# Calculated ionisation energy, electron affinity and minimum direct gap for sheets that contain selenium

The table lists the ionisation energy, electron affinity and minimum direct gap of 7 sheets that contain selenium, as calculated with r2SCAN+D3(BJ) in GPAW 26.7.0.

```json
[
  {"crystal": "AlSe", "form": "5 layers", "ionisation energy (eV)": 5.08, "electron affinity (eV)": 3.5, "minimum direct gap (eV)": 2.6},
  {"crystal": "GeAsSe", "form": "single layer", "ionisation energy (eV)": 5.93, "electron affinity (eV)": 3.7, "minimum direct gap (eV)": 2.3},
  {"crystal": "TiSn2Se6", "form": "single layer", "ionisation energy (eV)": 6.00, "electron affinity (eV)": 5.7, "minimum direct gap (eV)": 0.8},
  {"crystal": "ZrHf3Se3S5", "form": "single layer", "ionisation energy (eV)": 6.23, "electron affinity (eV)": 5.2, "minimum direct gap (eV)": 1.2},
  {"crystal": "Pt2SnSe4S2", "form": "single layer", "ionisation energy (eV)": 6.27, "electron affinity (eV)": 4.3, "minimum direct gap (eV)": 2.0},
  {"crystal": "ZrHf2Se2S4", "form": "2 layers", "ionisation energy (eV)": 6.29, "electron affinity (eV)": 5.1, "minimum direct gap (eV)": 1.2},
  {"crystal": "HfSnSe2S2", "form": "single layer", "ionisation energy (eV)": 6.46, "electron affinity (eV)": 6.2, "minimum direct gap (eV)": 1.3}
]
```

Crystals with a larger electron affinity tend to have a smaller minimum direct gap. This does not hold for HfSnSe2S2 and ZrHf3Se3S5. The electron affinity of HfSnSe2S2 is larger, 6.2 eV against 5.2 eV, while its minimum direct gap is larger, 1.3 eV against 1.2 eV.